# Calculated minimum optical phonon frequency and effective electron mass for crystals that contain arsenic

Table of minimum optical phonon frequency and effective electron mass for 13 crystals that contain arsenic. The calculations were done in VASP 6.6.1 with PBEsol.

| crystal | structure | min. optical phonon at Γ (cm⁻¹) | electron mass (mₑ) |
|---|---|---|---|
| Al4AsP3 | P-4m2 | 92.5 | 0.30 |
| Na2Be2SbAs | P-6m2 | 56.6 | 0.45 |
| BaHfAs2O8 | P-3m1 | −55.9 | 0.47 |
| AlGa4As4P | Imm2 | 63.0 | 0.06 |
| KSr2AsBr2 | P-6m2 | 44.4 | 0.21 |
| Li2NbAsO6 | R3 | 162.5 | 1.11 |
| Al3Sb2As | I-4m2 | 58.9 | 0.13 |
| CsCdAs3O6 | R3 | 47.9 | 0.89 |
| BaSrAsI | R3m | 57.1 | 0.42 |
| Tl3AsO3 | R3m | 16.0 | 0.58 |
| Mg4ZnCdAs4 | Pm | 37.6 | 0.05 |
| ScAsO4 | Cmmm | 109.4 | 0.33 |
| Al3BiAs2 | Imm2 | 52.8 | 0.06 |

Knowing the minimum optical phonon frequency here doesn't tell you much about the effective electron mass. The minimum optical phonon frequency of Li2NbAsO6 is highest in the table at 162.5 cm⁻¹, while that of BaHfAs2O8 is lowest at −55.9 cm⁻¹.

In the phonon table below, any negative frequency is an imaginary frequency. Where one shows up, the structure isn't stable as it is. These results don't settle whether each crystal can be made. Some of them exist only on paper.